Computed electron affinity, ionisation energy and surface energy for films that contain rubidium

The table lists electron affinity, ionisation energy and surface energy for 6 films that contain rubidium, calculated with PBE in ABINIT.

```
crystal         crystal structure    film  electron affinity (eV)  ionisation energy (eV)  surface energy (J/m²)
CsRbPtCl6(110)              F-43m  14.7 Å                   4.894                   6.765                  0.093
Rb2SnBr6(111)               Fm-3m   6.4 Å                   4.747                   6.425                  0.045
RbF(001)                rock salt  17.2 Å                   0.816                   5.665                  0.145
RbAlO2(010)                Pna2_1   4.0 Å                   1.975                   4.158                  1.040
RbH(001)                rock salt  15.1 Å                   0.769                   3.503                  0.111
Rb3Bi(0001)              P6_3/mmc  11.6 Å                   2.122                   2.192                  0.149
```

A higher ionisation energy generally goes with a lower surface energy, though not in every case. Compare CsRbPtCl6(110) and Rb2SnBr6(111): ionisation energy is 6.765 eV and 6.425 eV, surface energy is 0.093 J/m² and 0.045 J/m². So CsRbPtCl6(110) has the higher ionisation energy but the higher surface energy.